Using LAK as implemented in VASP, we computed the density of states near the Fermi level and lattice parameter a of 6 crystals of the CsCl type that contain ruthenium. The table below summarizes these values. The mean atomic mass in the table is not a calculated result, but follows directly from the chemical formula.

| crystal | DOS within 0.2 eV of the Fermi level (states/eV per atom) | mean atomic mass (u) | a (Å) |
|---|---|---|---|
| AlRu | 0.8 | 64.0 | 3.00 |
| TiRu | 0.2 | 74.5 | 3.11 |
| VRu | 1.5 | 76.0 | 3.02 |
| GaRu | 0.9 | 85.4 | 3.04 |
| HfRu | 0.1 | 139.8 | 3.27 |
| TaRu | 1.5 | 141.0 | 3.20 |

Among these crystals, HfRu has the largest lattice parameter a at 3.27 Å, while AlRu has the smallest at 3.00 Å. There is a broad tendency for the mean atomic mass to be higher in crystals whose lattice parameter a is larger. The trend does not hold for TiRu and VRu. Although the lattice parameter a of TiRu, 3.11 Å, is larger than that of VRu, 3.02 Å, its mean atomic mass is lower, at 74.5 u against 76.0 u.